Calculated with LDA in SIESTA, the net spin moments per atom of 13 crystals that contain molybdenum are summarized in the following table. Prior to these calculations, all structures were relaxed with r2SCAN. From the formula alone, the mean atomic mass is fixed, so it is not a computed result.

```
crystal            net moment per atom (μB)  mean atomic mass (u)
V3MoO8 (C2/m)                          0.32                  31.4
VMoO5 (P4/n)                           0.10                  32.4
Zr3MoO8 (C222)                         0.16                  41.5
Sr2CrMoO6 (Fm-3m)                      0.20                  41.9
Sr2MnMoO6 (Fm-3m)                      0.33                  42.2
Zr6HfMoO16 (I222)                      0.08                  44.9
In3WMo2O12 (C2/m)                      0.11                  50.7
Sr2WMoO6 (Fm-3m)                       0.05                  55.1
ZrHf2MoO8 (P-42m)                      0.17                  56.0
NbCo6Mo (P4/mmm)                       0.39                  67.8
Cs2TlMoF6 (Fm-3m)                      0.30                  68.0
CoRuMo2 (P3m1)                         0.17                  88.0
CoPtMo2 (P3m1)                         0.17                 111.5
```

For these crystals, knowing the net spin moment per atom gives little indication of the mean atomic mass. The net spin moment per atom ranges from 0.05 μB for Sr2WMoO6 to 0.39 μB for NbCo6Mo.